This entry holds the surface energy, electron affinity and minimum direct gap of 10 films with (100) faces, as calculated with r2SCAN in the unnamed plane-wave code.

| crystal | crystal structure | film | surface energy (J/m²) | electron affinity (eV) | minimum direct gap (eV) |
|---|---|---|---|---|---|
| K2Na3Cl5(100) | I4/mmm | 4.2 Å | 0.258 | 1.2 | 5.34 |
| SrO2(100) | Cmcm | 12.9 Å | 0.442 | 1.3 | 2.96 |
| Sc2O3(100) | C2/m | 5.6 Å | 1.043 | 2.3 | 4.35 |
| CaPbH4(100) | Pmn2_1 | 5.4 Å | 0.427 | 2.5 | 1.84 |
| Lu4S5O(100) | C2 | 14.7 Å | 0.711 | 2.9 | 2.97 |
| Ca2PtO4(100) | Pbam | 11.4 Å | 2.018 | 3.6 | 0.90 |
| Ag2S3(100) | Fdd2 | 15.0 Å | 0.494 | 4.3 | 1.22 |
| TiO2(100) | P2_1/c | 9.4 Å | 1.314 | 5.2 | 2.77 |
| ScTaO4(100) | Cmmm | 13.3 Å | 1.915 | 5.7 | 1.92 |
| GeO2(100) | rutile | 6.6 Å | 1.183 | 5.7 | 3.19 |

Crystals with a larger electron affinity tend to have a higher surface energy as well, though not in every case. Compare GeO2(100) and Ca2PtO4(100): electron affinity 5.7 eV and 3.6 eV, surface energy 1.183 J/m² and 2.018 J/m². Here the crystal with the larger electron affinity has the lower surface energy, against the trend.